### Computed minimum direct gaps of selected crystals that contain tin

Listed are 11 crystals that contain tin with their minimum direct gaps, as calculated by LDA in VASP. Prior to these calculations, the structures had been relaxed with r2SCAN+rVV10. The mean atomic mass is not a result of the calculations but follows from the formula.

| crystal | minimum direct gap (eV) | mean atomic mass (u) |
|---|---|---|
| Ca2GeSnF8 (P4mm) | 3.7 | 35.3 |
| Ge3Sn5O8 (Imm2) | 0.6 | 58.7 |
| GeSnPb2F8 (P4mm) | 3.4 | 63.1 |
| PtSnSe2S2 (C2/m) | 0.9 | 89.3 |
| Ba2GeSnF8 (P4mm) | 3.5 | 51.5 |
| PtSn2Se3S3 (Cm) | 1.1 | 85.1 |
| Sr2GeSnF8 (P4mm) | 3.6 | 43.2 |
| SnHCl2 (P2_1/c) | 3.1 | 47.7 |
| TaSn2BiO6 (Pmm2) | 1.6 | 72.3 |
| GeSnSeS (Pm) | 0.9 | 75.6 |
| Sn2SeS (Pmn2_1) | 0.9 | 87.1 |

On the whole, the mean atomic mass is lower where the minimum direct gap is larger, although the tendency is not strict. An exception is seen for PtSn2Se3S3 and Ge3Sn5O8: PtSn2Se3S3 has the larger minimum direct gap of the two (1.1 eV against 0.6 eV), yet its mean atomic mass is higher (85.1 u against 58.7 u). Averaged over the 4 crystals that contain fluorine, the minimum direct gap is 3.5 eV. For the remaining crystals the average is 1.3 eV.